## Crystals of space group Im-3m: density and volume per atom

This table contains 6 crystals of space group Im-3m. Their density and volume per atom were computed with PBE+D3(BJ) in VASP 6.6.1. The column of mean atomic mass is taken from the formulae and does not depend on the calculations.

```
crystal  mean atomic mass (u)  density (g/cm³)  volume per atom (Å³)
C4F                     13.41              2.3                  9.51
CaF4                    23.21              2.5                 15.43
HCl4                    28.56              2.5                 18.73
OF3                     18.25              2.6                 11.53
C4N                     12.41              2.7                  7.64
CS3                     27.05              3.4                 13.37
```

A larger volume per atom is in general accompanied by a higher mean atomic mass. One departure is seen for CaF4, whose volume per atom of 15.43 Å³ is larger than the 13.37 Å³ of CS3, while its mean atomic mass of 23.21 u is lower than the 27.05 u of CS3. Among the crystals listed, HCl4 has the largest volume per atom, at 18.73 Å³, and C4N the smallest, at 7.64 Å³.